**Hafnium-doped crystals: substitution energy, density of states near the Fermi level and change in volume per atom**

Listed below are 15 hafnium-doped crystals together with their substitution energy, density of states near the Fermi level and change in volume per atom. All values were obtained from PBE calculations performed in Quantum ESPRESSO.

```
crystal	crystal structure	defect	substitution energy (eV)	DOS within 0.4 eV of the Fermi level (states/eV per atom)	change in volume (%)
V	bcc	Hf-doped, cell of 32 atoms	0.862	1.6	1.935
TiC	rock salt	Hf-doped, cell of 32 atoms	0.238	0.2	1.647
TiSi2	Fddd	Hf-doped, cell of 36 atoms	0.379	0.4	1.309
TiAl6W	P4/mmm	Hf-doped, cell of 32 atoms	0.241	0.4	1.217
Ta3NbC4	Pm-3m	Hf-doped, cell of 32 atoms	-0.798	0.3	0.633
ZrN	I4/mmm	Hf-doped, −0.75% biaxial strain in the (001) plane, cell of 32 atoms	0.005	0.3	-0.111
ZrSnTe	P4/nmm	Hf-doped, cell of 24 atoms	0.486	0.3	-0.161
ZrMo2	cubic Laves	Hf-doped, cell of 24 atoms	-0.101	0.6	-0.191
ZrNi2	cubic Laves	Hf-doped, cell of 24 atoms	-0.166	1.0	-0.199
Zr4CN3	R-3m	Hf-doped, cell of 32 atoms	-0.067	0.3	-0.239
ZrWC	P3m1	Hf-doped, cell of 27 atoms	-0.177	0.5	-0.241
ZrB2	P6/mmm	Hf-doped, cell of 24 atoms	0.043	0.1	-0.376
LaB4C2	Amm2	Hf-doped, cell of 28 atoms	2.548	0.2	-1.232
YCu4Au	F-43m	Hf-doped, cell of 24 atoms	0.466	0.5	-1.722
YB2	P6/mmm	Hf-doped, cell of 24 atoms	-0.984	0.3	-2.468
```

The change in volume per atom ranges from -2.468 % for Hf-doped YB2 to 1.935 % for Hf-doped V. The change in volume per atom does not follow the substitution energy in any evident way within this set. Defect energies are given for neutral defects, with atoms exchanged with the pure elements.